### Films with (0001) faces and their density of states near the Fermi level and surface energy

This page gathers density of states near the Fermi level and surface energy for 6 films with (0001) faces. None of these numbers are measured. They come from PBEsol calculations run in FLEUR.

| crystal | crystal structure | film | DOS within 0.2 eV of the Fermi level (states/eV per atom) | surface energy (J/m²) |
|---|---|---|---|---|
| La(0001) | P6_3/mmc | 5.9 Å | 1.6 | 0.790 |
| InC(0001) | P6_3/mmc | 5.0 Å | 0.7 | 0.536 |
| Co(0001) | P6_3/mmc | 13.9 Å | 0.9 | 2.479 |
| Ge(0001) | hcp | 12.5 Å | 0.5 | 0.604 |
| Pr(0001) | hcp | 5.6 Å | 6.3 | 1.018 |
| Li(0001) | hcp | 15.0 Å | 0.5 | 0.527 |

Crystals with a higher density of states near the Fermi level tend to have a higher surface energy as well, though not in every case. The tendency does not hold for La(0001) and Co(0001). The density of states near the Fermi level of La(0001) is 1.6 states/eV per atom and that of Co(0001) is 0.9 states/eV per atom, but the surface energy of La(0001) (0.790 J/m²) is lower than that of Co(0001) (2.479 J/m²).